For this exercise we calculated the density of states near the Fermi level, maximum atomic spin moment and degree of spin polarisation near the Fermi level of 11 crystals that contain nickel with vdW-DF-cx, using SIESTA, and collected the results in the table. Keep in mind that the geometries come from a PBE relaxation carried out beforehand. The mean atomic mass is included for comparison. It is taken from the formula and does not depend on the calculations.

| crystal | structure | mean atomic mass (u) | DOS within 0.2 eV of the Fermi level (states/eV per atom) | max. spin moment of an atom (μB) | degree of spin polarisation (%) |
|---|---|---|---|---|---|
| FeNi | P2/m | 57.3 | 0.82 | 2.66 | 59 |
| MnFe4Ni3Pt2 | Pm | 84.5 | 0.73 | 3.25 | 42 |
| Mn2NiAuSb2 | R3m | 101.5 | 0.23 | 4.15 | 55 |
| CoNi3Pd2 | Amm2 | 74.6 | 1.40 | 1.86 | 77 |
| Fe3Ni2 | Immm | 57.0 | 0.87 | 2.60 | 53 |
| Fe3Ni4Hg | Pmmm | 75.4 | 0.81 | 2.83 | 55 |
| CoNiPt | P2/m | 104.2 | 1.19 | 1.82 | 61 |
| Ni3Pt2 | C2/m | 113.2 | 1.53 | 0.71 | 65 |
| FeNi | WC type | 57.3 | 0.88 | 2.48 | 53 |
| NiPt | WC type | 126.9 | 1.83 | 0.81 | 75 |
| Fe3Co2Ni | P-3m1 | 57.3 | 1.25 | 2.79 | 77 |

The maximum atomic spin moment ranges from 0.71 μB for Ni3Pt2 to 4.15 μB for Mn2NiAuSb2. Compare the maximum atomic spin moment with the density of states near the Fermi level: where the first is larger, the second is usually lower. Fe3Co2Ni and Fe3Ni2 go against this. The maximum atomic spin moment is larger for Fe3Co2Ni (2.79 μB) than for Fe3Ni2 (2.60 μB), whereas the density of states near the Fermi level of Fe3Co2Ni, 1.25 states/eV per atom, is higher than that of Fe3Ni2, 0.87 states/eV per atom. The 4 crystals that contain platinum have a mean maximum atomic spin moment of 1.65 μB, the others one of 2.77 μB.